We calculated the volume per atom and effective electron mass of 10 crystals that contain zinc with PBEsol, using GPAW, and collected the results in the table below.

| crystal | volume per atom (Å³) | electron mass (mₑ) |
|---|---|---|
| ZnGeP2 (I-42d) | 19.8 | 0.35 |
| Na3LiZn2S4 (Imm2) | 19.4 | 0.22 |
| ZnCdGeO4 (Imma) | 11.6 | 0.20 |
| Mg2Zn2SeS3 (Pmm2) | 21.6 | 0.19 |
| MgZnSe2 (P3m1) | 24.3 | 0.13 |
| Mg2ZnCdTe4 (P-4m2) | 32.0 | 0.12 |
| ZnCu2SiSe3S (P1) | 20.0 | 0.12 |
| Zn3Al3SbAs2Se3 (Cm) | 23.6 | 0.11 |
| Zn4TeSe3 (P-43m) | 23.7 | 0.09 |
| ZnCd2Te2Se (Imm2) | 29.7 | 0.06 |

The effective electron mass mostly goes down as the volume per atom goes up. Mg2ZnCdTe4 and Zn4TeSe3 go against this. Mg2ZnCdTe4 has the larger volume per atom (32.0 Å³ against 23.7 Å³), yet its effective electron mass is larger (0.12 mₑ against 0.09 mₑ). Compare ZnGeP2 and ZnCu2SiSe3S. Their volume per atom is nearly equal, 19.8 Å³ and 20.0 Å³, while their effective electron mass clearly differs, 0.35 mₑ and 0.12 mₑ. The 3 crystals that contain tellurium have a mean volume per atom of 28.5 Å³, the rest one of 20.0 Å³. The range of volume per atom runs from 11.6 Å³ for ZnCdGeO4 up to 32.0 Å³ for Mg2ZnCdTe4.